8 antimony-doped crystals. Columns: distance to the site's neighbours, change in volume per atom and density of states near the Fermi level. Values calculated with PBE, run in Quantum ESPRESSO 7.5.

| crystal | crystal structure | defect | mean distance to neighbours (Å) | change in volume (%) | DOS within 0.4 eV of the Fermi level (states/eV per atom) |
|---|---|---|---|---|---|
| CoPdO2 | R-3m | Sb-doped, cell of 28 atoms | 2.043 | 5.5 | 0.41 |
| Si2Ge3C | P3m1 | Sb-doped, cell of 24 atoms | 2.571 | 3.4 | 0.17 |
| Si6GeC | P3m1 | Sb-doped, cell of 32 atoms | 2.564 | 2.5 | 0.12 |
| TaNb2N3 | P-6m2 | Sb-doped, cell of 24 atoms | 2.392 | 2.1 | 0.16 |
| W2MoSi4Ge2 | Cm | Sb-doped, cell of 27 atoms | 2.749 | 2.1 | 0.20 |
| TiAs | P6_3/mmc | Sb-doped, cell of 32 atoms | 2.714 | 1.7 | 0.58 |
| InSe | rock salt | Sb-doped, cell of 32 atoms | 2.939 | 0.8 | 0.45 |
| Sn4As3P | Pm-3m | Sb-doped, cell of 32 atoms | 2.880 | 0.1 | 0.37 |

Range of change in volume per atom: from 0.1 % for Sb-doped Sn4As3P to 5.5 % for Sb-doped CoPdO2. Where the distance to the site's neighbours is larger, the change in volume per atom is mostly smaller. Sb-doped Si2Ge3C vs Sb-doped TaNb2N3: the distance to the site's neighbours of Sb-doped Si2Ge3C is larger (2.571 Å vs 2.392 Å), its change in volume per atom larger (3.4 % vs 2.1 %). Contrary to the trend.